We calculated the change in volume per atom and density of states near the Fermi level of 9 point defects in crystals that contain iridium with r2SCAN, using the unnamed plane-wave code, and the results are collected in the following table.

```
crystal  crystal structure                                           defect  change in volume (%)  DOS within 0.4 eV of the Fermi level (states/eV per atom)
Al3Ir             P6_3/mmc                                         12.5% Pt                 0.302                                                       0.21
Ir                     fcc                       Nb-doped, cell of 36 atoms                 0.547                                                       0.88
TiIrO4                Cmmm                        N-doped, cell of 24 atoms                 0.446                                                       0.34
VIr                 P4/mmm                       Nb-doped, cell of 32 atoms                 1.151                                                       0.99
AlIr             CsCl type                                         6.25% Pb                 2.873                                                       0.49
Nb3Ir                Pm-3n                       Au-doped, cell of 32 atoms                 0.485                                                       0.72
IrO2                rutile                                          3.12% C                 0.409                                                       0.46
IrSn2             fluorite                       Sb-doped, cell of 24 atoms                 0.328                                                       0.39
ThIrSi3               I4mm  6.67% Ga, −2% biaxial strain in the (001) plane                 0.546                                                       0.35
```

In general, a higher density of states near the Fermi level is accompanied by a larger change in volume per atom. An exception is Nb-doped Ir: its density of states near the Fermi level (0.88 states/eV per atom) is higher than that of AlIr with 6.25% Pb (0.49 states/eV per atom), yet its change in volume per atom (0.547 %) is smaller than that of AlIr with 6.25% Pb (2.873 %). The change in volume per atom ranges from 0.302 % for Al3Ir with 12.5% Pt to 2.873 % for AlIr with 6.25% Pb.